We report the formation energy, density of states near the Fermi level and volume per atom of 11 crystals that contain indium, calculated at the rev-vdW-DF2 level with VASP 6.6.1.

| crystal | formation energy (eV/atom) | DOS within 0.2 eV of the Fermi level (states/eV per atom) | volume per atom (Å³) |
|---|---|---|---|
| In4GeC2 (R3m) | 0.8041 | 0.32 | 20.831 |
| InB3N4 (P-6m2) | 0.7486 | 0.08 | 12.101 |
| InAg2 (P6_3/mmc) | 0.0000 | 0.25 | 19.112 |
| InAu2 (P6_3/mmc) | −0.0902 | 0.28 | 19.227 |
| InPbSe (R-3m) | −0.1069 | 0.44 | 33.434 |
| In2SbI (P-6m2) | −0.1272 | 0.39 | 38.951 |
| InNiSb (half-Heusler) | −0.1452 | 0.39 | 20.413 |
| InAuAsCl (P3m1) | −0.1652 | 0.47 | 29.655 |
| In2SnTe4 (R-3m) | −0.2575 | 0.35 | 31.648 |
| GaIn2SeS3 (P3m1) | −0.5464 | 0.43 | 25.173 |
| Zr2InN (P6_3/mmc) | −1.2074 | 0.41 | 17.355 |

In general, density of states near the Fermi level falls as formation energy rises in this set. This does not hold for InPbSe and In2SnTe4: InPbSe has the higher formation energy (−0.1069 eV/atom against −0.2575 eV/atom), but its density of states near the Fermi level is higher (0.44 states/eV per atom against 0.35 states/eV per atom). With 0.47 states/eV per atom, the density of states near the Fermi level of InAuAsCl is the highest in the set. At the other end, InB3N4 has 0.08 states/eV per atom.